Calculated mean nearest-neighbour distance and band gap of crystals of space group P2_1/c

For this report, the mean nearest-neighbour distance and band gap of 8 crystals of space group P2_1/c were calculated with rVV10 using the unnamed code, and the results are collected in the following table. While the other values come from the calculations, the mean atomic mass is fixed by the formula of each crystal.

```
crystal  mean atomic mass (u)  mean nearest-neighbour distance (Å)  band gap (eV)
ZrSe2                    83.1                                2.696           0.40
SiTe2                    94.4                                2.562           0.34
PdSe2                    88.1                                2.476           0.00
SiS2                     30.7                                2.155           2.90
SnHCl2                   47.7                                2.054           2.79
SiHCl2                   25.0                                1.778           4.40
CaH6C2                    7.8                                1.254           3.12
HgH6C2                   25.6                                1.213           3.88
```

At 2.696 Å, the mean nearest-neighbour distance of ZrSe2 is the largest in the table, whereas HgH6C2 has the smallest mean nearest-neighbour distance, with 1.213 Å. In most cases, the crystals with a higher mean atomic mass are also the ones whose mean nearest-neighbour distance is larger, so the two properties tend to rise together. SiTe2 does not follow this trend, however: its mean atomic mass is higher than that of ZrSe2 (94.4 u against 83.1 u), yet its mean nearest-neighbour distance, 2.562 Å, is smaller than the 2.696 Å of ZrSe2.